Crystals of three elements: Debye temperature, effective hole mass and shear modulus

The table lists Debye temperature, effective hole mass and shear modulus for 13 crystals of three elements, calculated at the LAK level with VASP 6.6.1.

```
crystal                     elastic Debye temperature (K)  hole mass (mₑ)  shear modulus (GPa)
YNbO4 (Cmmm)                                       558.71            2.29                 80.4
YGaN2 (P-4m2)                                      370.82            1.50                 38.3
Li4I3Br (Pm-3m)                                    204.36            0.82                 12.9
SrHfS3 (cubic perovskite)                          336.19            0.65                 42.4
SrHfSe3 (cubic perovskite)                         253.84            0.53                 31.8
HfPtSi (half-Heusler)                              312.67            0.38                 73.6
Al4AsP3 (P-43m)                                    534.83            0.36                 54.1
GaAlP2 (P-4m2)                                     519.70            0.32                 59.4
Al3As2P (I-4m2)                                    463.58            0.32                 50.6
Al4As3P (P-43m)                                    453.75            0.31                 50.4
KPbCl3 (cubic perovskite)                          157.70            0.25                  7.8
Al3Sb2As (P3m1)                                    333.99            0.22                 37.2
AlInAs2 (P-4m2)                                    318.47            0.19                 37.7
```

Among these crystals, YNbO4 shows the highest shear modulus and KPbCl3 the lowest, with 80.4 GPa and 7.8 GPa. Where the Debye temperature is higher, the shear modulus is usually higher too. Compared with HfPtSi, YGaN2 has a higher Debye temperature, 370.82 K against 312.67 K, but a lower shear modulus, 38.3 GPa against 73.6 GPa. HfPtSi and AlInAs2 match closely in Debye temperature, at 312.67 K and 318.47 K, yet their shear moduli are 73.6 GPa and 37.7 GPa.